### Degree of spin polarisation near the Fermi level and volume per atom of crystals that contain nickel

Below are degree of spin polarisation near the Fermi level and volume per atom of 12 crystals that contain nickel. All values come from LDA calculations in VASP.

| crystal | degree of spin polarisation (%) | volume per atom (Å³) |
|---|---|---|
| Fe2Co2Ni (I4mm) | 10 | 9.81 |
| Fe2CoNiB2 (Fmm2) | 39 | 8.23 |
| Fe2CoNiB4 (Pm) | 52 | 7.48 |
| Al2Co2Ni (P3m1) | 50 | 12.24 |
| Fe4Ni (Fmmm) | 11 | 10.36 |
| Fe3NiB2 (Fmm2) | 29 | 8.31 |
| Ni4N (Pm-3m) | 32 | 9.64 |
| MnAlNi2 (Heusler) | 34 | 11.23 |
| MnNi (CsCl type) | 33 | 11.30 |
| MnNiP (P-62m) | 35 | 10.63 |
| MnFeNi4Pt2 (Pmmm) | 9 | 11.69 |
| NiPt (WC type) | 71 | 12.80 |

In this set, the degree of spin polarisation near the Fermi level does not follow the volume per atom in any clear way. Separating the 6 crystals that contain iron gives a mean degree of spin polarisation near the Fermi level of 25 % for them and 42 % for the rest. NiPt has the highest degree of spin polarisation near the Fermi level in the table, 71 %. The lowest degree of spin polarisation near the Fermi level, 9 %, belongs to MnFeNi4Pt2.